## Lattice parameter c, transverse speed of sound and phonon-limited resistivity at 300 K of crystals of space group I-4m2 that contain carbon from calculation

Listed below are 11 crystals of space group I-4m2 that contain carbon, each with its lattice parameter c, transverse speed of sound and phonon-limited resistivity at 300 K as calculated with PBEsol in the unnamed code. Calculations of this kind do not show whether all of these crystals can be made, and some of them exist only on paper.

```
crystal    c (Å)  transverse speed of sound (km/s)  resistivity from phonons at 300 K (μΩ cm)
VWC         8.04                               3.5                                         43
Ti2Mo2CN    8.42                               3.7                                         79
WMoC        7.98                               3.8                                         22
TiMoC       8.49                               3.9                                         42
VMoC        8.06                               4.2                                         44
Nb4CN2      8.69                               4.4                                         37
HfTaNb2C4   8.95                               4.5                                         21
TiTa2NbC4   8.82                               4.6                                         17
Ti4CN2      8.52                               5.0                                         38
ZrTi2WC4    8.77                               5.0                                         40
TiTaNb2C4   8.81                               5.0                                         18
```

Between TiTa2NbC4 and Ti2Mo2CN lies the full spread in phonon-limited resistivity at 300 K, from 17 μΩ cm to 79 μΩ cm. In general, a higher phonon-limited resistivity at 300 K goes with a smaller lattice parameter c, though not in every case.

For TiMoC, the phonon-limited resistivity at 300 K of 42 μΩ cm exceeds the 22 μΩ cm of WMoC, yet its lattice parameter c is larger, 8.49 Å against 7.98 Å, contrary to the trend. Another counterexample involves Ti2Mo2CN and VWC. The phonon-limited resistivity at 300 K of Ti2Mo2CN is higher, at 79 μΩ cm against 43 μΩ cm for VWC, whereas its lattice parameter c, 8.42 Å, is larger than that of VWC, 8.04 Å. On average, the phonon-limited resistivity at 300 K is 19 μΩ cm for the 3 crystals that contain tantalum, against 43 μΩ cm for the rest.